Using PBE as implemented in CP2K 2026.2, the band gaps were calculated for 9 crystals of space group Cc. The results are shown below. The crystal structures used here had been relaxed beforehand with PBEsol. Unlike the other columns, the mean atomic mass comes straight from the formula and not from the calculations.

| crystal | mean atomic mass (u) | band gap (eV) |
|---|---|---|
| Cu2SnS3 | 57.00 | 0.0 |
| PdPtSiGe | 100.55 | 0.0 |
| GaCuTeSe | 84.96 | 0.2 |
| Al3As2P | 43.63 | 1.5 |
| GaAlAs2 | 61.64 | 0.9 |
| MgZn2O3 | 33.84 | 1.5 |
| Mg4Se3S | 45.77 | 2.7 |
| ZnSiS3 | 37.93 | 2.6 |
| AlAuS3 | 64.03 | 0.2 |

Crystals with a larger band gap mostly have a lower mean atomic mass. Check Mg4Se3S and MgZn2O3 for yourself. Mg4Se3S has the larger band gap (2.7 eV, against 1.5 eV for MgZn2O3), yet its mean atomic mass (45.77 u) is higher than that of MgZn2O3 (33.84 u). Likewise, GaCuTeSe and Cu2SnS3 do not follow the tendency. For GaCuTeSe we find a band gap of 0.2 eV and a mean atomic mass of 84.96 u, for Cu2SnS3 a band gap of 0.0 eV and a mean atomic mass of 57.00 u. So GaCuTeSe has the larger band gap, while its mean atomic mass is higher.